# Mean nearest-neighbour distance, density and Young's modulus in crystals of space group P-3m1

Calculations with r2SCAN, performed in VASP, provide the mean nearest-neighbour distance, density and Young's modulus of 13 crystals of space group P-3m1, which are shown in the table.

| crystal | mean nearest-neighbour distance (Å) | density (g/cm³) | Young's modulus (GPa) |
|---|---|---|---|
| Mg3Bi2 | 2.9522 | 5.87 | 45 |
| Hf2SeN2 | 2.2773 | 10.37 | 230 |
| BaMg2Bi2 | 3.0778 | 5.87 | 60 |
| CdPb2Se3 | 2.9749 | 7.77 | 61 |
| Hf2TeN2 | 2.3316 | 10.48 | 201 |
| Ta2NbC3 | 2.2295 | 12.14 | 549 |
| GeSn | 2.6255 | 5.48 | 68 |
| Hf2SN2 | 2.2465 | 9.81 | 232 |
| Mg3Sb2 | 2.8793 | 4.01 | 51 |
| Ta2NbGe3 | 2.6140 | 10.38 | 192 |
| Bi2O3 | 2.3735 | 10.07 | 87 |
| CaCd2Sb2 | 2.9607 | 5.82 | 57 |
| Cd3SeS2 | 2.7573 | 6.26 | 96 |

Among the crystals in the table, Ta2NbC3 has the highest Young's modulus, at 549 GPa, and Mg3Bi2 the lowest, at 45 GPa. As a rule, though not without exceptions, the crystals whose mean nearest-neighbour distance is larger are those whose Young's modulus is lower.

A case that does not fit is that of BaMg2Bi2 and Mg3Bi2. The mean nearest-neighbour distance is 3.0778 Å for BaMg2Bi2 and 2.9522 Å for Mg3Bi2, and the Young's modulus is 60 GPa and 45 GPa, so the crystal with the larger mean nearest-neighbour distance here has the higher Young's modulus. CdPb2Se3 and Mg3Sb2 also do not follow the tendency. Of the two, CdPb2Se3 has the larger mean nearest-neighbour distance, 2.9749 Å against 2.8793 Å. Its Young's modulus, however, is higher, at 61 GPa against 51 GPa for Mg3Sb2. The mean Young's modulus is 52 GPa among the 3 crystals that contain magnesium and 177 GPa among those that do not. The series Hf2SN2 232 GPa, Hf2SeN2 230 GPa, Hf2TeN2 201 GPa differs only in one element, taken from successive rows of the same group, and its Young's modulus decreases throughout. Little separates Ta2NbC3 and Hf2SN2 in mean nearest-neighbour distance (2.2295 Å and 2.2465 Å), but their Young's modulus clearly differs, at 549 GPa and 232 GPa respectively.